**Table of surface energy, density of states near the Fermi level, mean nearest-neighbour distance and maximum atomic spin moment for films that contain tellurium**

Below are 7 films that contain tellurium. For each one the surface energy, density of states near the Fermi level, mean nearest-neighbour distance and maximum atomic spin moment were calculated with PBEsol, using VASP 6.6.1.

<table>
<tr><th>crystal</th><th>crystal structure</th><th>film</th><th>surface energy (J/m²)</th><th>DOS within 0.2 eV of the Fermi level (states/eV per atom)</th><th>mean nearest-neighbour distance (Å)</th><th>max. spin moment of an atom (μB)</th></tr>
<tr><td>Tl2NiSnTe4(100)</td><td>I-42m</td><td>8.4 Å</td><td>0.257</td><td>0.77</td><td>2.74</td><td>0.8</td></tr>
<tr><td>Cr3Te2Se(11-20)</td><td>P-6m2</td><td>3.8 Å</td><td>0.322</td><td>0.50</td><td>2.59</td><td>3.8</td></tr>
<tr><td>Eu2TeS(110)</td><td>P4/mmm</td><td>6.1 Å</td><td>0.380</td><td>2.96</td><td>2.91</td><td>6.7</td></tr>
<tr><td>KNdTe2(11-20)</td><td>R-3m</td><td>4.6 Å</td><td>0.430</td><td>1.77</td><td>3.11</td><td>3.0</td></tr>
<tr><td>MnCrTe2(11-20)</td><td>P-3m1</td><td>4.1 Å</td><td>0.489</td><td>1.00</td><td>2.67</td><td>3.7</td></tr>
<tr><td>Cr2SbTe(11-20)</td><td>P-6m2</td><td>8.0 Å</td><td>0.960</td><td>0.58</td><td>2.66</td><td>3.3</td></tr>
<tr><td>FeTe2(001)</td><td>Pnnm</td><td>7.7 Å</td><td>1.090</td><td>0.46</td><td>2.43</td><td>1.9</td></tr>
</table>

Eu2TeS(110) has the highest density of states near the Fermi level in the table, 2.96 states/eV per atom. The lowest density of states near the Fermi level belongs to FeTe2(001), with 0.46 states/eV per atom. As a rule, the density of states near the Fermi level is higher in the crystals whose mean nearest-neighbour distance is larger. The rule is not strict. Tl2NiSnTe4(100) has a larger mean nearest-neighbour distance than MnCrTe2(11-20) (2.74 Å against 2.67 Å). Yet its density of states near the Fermi level is lower: 0.77 states/eV per atom against 1.00 states/eV per atom.